**Computed distance to the site's neighbours and change in volume per atom of point defects in crystals that contain antimony**

I calculated the distance to the site's neighbours and change in volume per atom of 10 point defects in crystals that contain antimony with PBEsol in the unnamed plane-wave code. The results are in the table.

```
crystal,crystal structure,defect,mean distance to neighbours (Å),change in volume (%)
AlGa2InSb4,Pmm2,25% Ge,2.565,-5.2
AlIn3B2Sb6,C222,"Ge-doped, cell of 24 atoms",2.135,-2.1
Lu4Sb3P,Pm-3m,"Hf-doped, cell of 32 atoms",2.883,-1.0
Al2SbAs,P3m1,4.17% Zn,2.482,-0.4
K2GeSnSb2,P3m1,"In-doped, cell of 48 atoms",2.897,-0.1
Ca3Ag3SbAs2,P-62m,"Zn-doped, cell of 54 atoms",3.135,0.1
Cu2Sb,P4/nmm,12.5% Pb,2.808,0.7
Al2Ga4SbAs5,Pm,"Te-doped, cell of 48 atoms",2.693,0.8
In4SbAsP2,Cm,"Te-doped, cell of 32 atoms",2.879,0.9
InBSbN,R3m,"O-doped, cell of 28 atoms",1.499,0.9
```

In this table the change in volume per atom and the distance to the site's neighbours show no clear relation. The mean change in volume per atom is −1.7 % for the 4 crystals that contain aluminium and 0.2 % for the remainder.